For 15 crystals that contain arsenic, the table gives the maximum zone-centre phonon frequency without LO shift and minimum optical phonon frequency as obtained from SevenNet-l3i5 calculations carried out with SevenNet. The column with the mean atomic mass is taken from the formula of each crystal rather than computed.

```
crystal,structure,"max. phonon at Γ, no LO shift (cm⁻¹)",min. optical phonon at Γ (cm⁻¹),mean atomic mass (u)
SbAs,R3m,191.28,128,98.34
MgBePb2As4,I-4,495.99,48,93.43
BaTaAsO2,P4/mmm,339.61,-253,85.04
TaNb3As2P2,Pmm2,340.53,66,83.93
In2AsP,R3m,313.73,52,83.88
CaPd2As2,I4/mmm,237.80,15,80.55
GaIn2As2P,P3m1,329.39,53,80.03
AlIn4As4N,Cm,413.33,29,80.00
In3AsPN,P3m1,471.54,30,77.39
MnCu7As4,Amm2,220.91,44,66.62
Sc2ZrAs2S2,Pmmm,264.13,49,56.44
MgAlCuAs2,Pmmm,262.15,-36,52.94
AlGa4AsP4,R3m,407.48,49,50.47
Sr2NbAsO6,P4/mmm,601.48,-236,43.91
Al3As2P,P3m1,415.11,69,43.63
```

If the crystals are sorted by maximum zone-centre phonon frequency without LO shift, their minimum optical phonon frequency shows no clear pattern. In the table, imaginary phonon frequencies are listed as negative numbers. Where one appears, the structure cannot be considered stable in this form.